Table of band gaps for crystals that contain caesium

This table gives calculated band gaps for 13 crystals that contain caesium. The method is PBE, and the program is CP2K 2026.2. Unlike the other columns, the mean atomic mass comes from the chemical formula, not from the calculations.

```json
[
  {"crystal": "CsInWMoO8", "structure": "P3m1", "band gap (eV)": 4.05, "mean atomic mass (u)": 55},
  {"crystal": "CsLiCdF4", "structure": "P4/mmm", "band gap (eV)": 3.13, "mean atomic mass (u)": 47},
  {"crystal": "CsSn2Cl5", "structure": "I4/mcm", "band gap (eV)": 3.03, "mean atomic mass (u)": 68},
  {"crystal": "Cs4TaBiF12", "structure": "P-3m1", "band gap (eV)": 2.77, "mean atomic mass (u)": 64},
  {"crystal": "CsNaTa2O6", "structure": "P4/mmm", "band gap (eV)": 2.05, "mean atomic mass (u)": 61},
  {"crystal": "Cs2Pt", "structure": "P6_3/mmc", "band gap (eV)": 1.62, "mean atomic mass (u)": 154},
  {"crystal": "CsLaTi2O6", "structure": "P4/mmm", "band gap (eV)": 1.52, "mean atomic mass (u)": 46},
  {"crystal": "Cs2TlSbBr6", "structure": "Fm-3m", "band gap (eV)": 1.23, "mean atomic mass (u)": 107},
  {"crystal": "Cs5AuSb2", "structure": "R-3m", "band gap (eV)": 0.72, "mean atomic mass (u)": 138},
  {"crystal": "CsYSn2O6", "structure": "P4/mmm", "band gap (eV)": 0.64, "mean atomic mass (u)": 56},
  {"crystal": "CsLaSi4", "structure": "Pmmm", "band gap (eV)": 0.00, "mean atomic mass (u)": 64},
  {"crystal": "CsW2S6", "structure": "Fd-3m", "band gap (eV)": 0.00, "mean atomic mass (u)": 77},
  {"crystal": "CsGaMo2O6", "structure": "P4/mmm", "band gap (eV)": 0.00, "mean atomic mass (u)": 49}
]
```

The mean atomic mass hardly separates CsInWMoO8 from CsYSn2O6 (55 u against 56 u). Their band gaps, 4.05 eV and 0.64 eV, differ clearly. No clear connection between the mean atomic mass and the band gap appears among these crystals.